Calculated density, density of states near the Fermi level and formation energy of crystals of space group P-6m2

The density, density of states near the Fermi level and formation energy shown here for 7 crystals of space group P-6m2 were not measured but calculated, with r2SCAN+D3(BJ) as implemented in GPAW 26.7.0.

```
crystal     density (g/cm³)  DOS within 0.2 eV of the Fermi level (states/eV per atom)  formation energy (eV/atom)
NbGaTe2Se2              6.7                                                      1.088                       −0.32
NbAlTe2Se2              6.2                                                      1.075                       −0.48
NbInTe2Se2              6.7                                                      1.142                       −0.37
NbTeS                   6.2                                                      1.089                       −0.86
TaNbS4                  5.7                                                      0.830                       −1.29
NbTlTe2Se2              7.7                                                      1.092                       −0.17
YTaSe4                  6.5                                                      1.076                       −1.03
```

Of the crystals in the table, NbTlTe2Se2 had the highest density, at 7.7 g/cm³, and TaNbS4 the lowest, at 5.7 g/cm³. Crystals with a higher formation energy generally also had a higher density. A comparison of NbAlTe2Se2 and YTaSe4 gave a contrary result: NbAlTe2Se2 had a higher formation energy (−0.48 eV/atom, against −1.03 eV/atom for YTaSe4), but its density was lower (6.2 g/cm³, against 6.5 g/cm³).